Calculations with PBEsol, performed in the unnamed plane-wave code, yield the mean nearest-neighbour distance and bulk modulus of the 9 crystals of space group P4/nmm listed below.

| crystal | mean nearest-neighbour distance (Å) | bulk modulus (GPa) |
|---|---|---|
| TaVN | 2.1059 | 301.3 |
| MoSiAs | 2.5480 | 177.1 |
| TiPdSi | 2.5690 | 153.3 |
| NiSiGe | 2.3768 | 139.6 |
| PaSb2 | 3.0808 | 92.3 |
| ThPTe | 3.0062 | 85.7 |
| ThPb2 | 3.2036 | 68.4 |
| MgAlSi | 2.6266 | 64.8 |
| NaMgP | 2.6906 | 39.0 |

The bulk modulus ranges from 39.0 GPa for NaMgP to 301.3 GPa for TaVN. The mean nearest-neighbour distance and the bulk modulus tend to move in opposite directions across the table. Of PaSb2 and MgAlSi, it is PaSb2 that has the larger mean nearest-neighbour distance (3.0808 Å, against 2.6266 Å for MgAlSi). Its bulk modulus, however, is higher: 92.3 GPa against 64.8 GPa.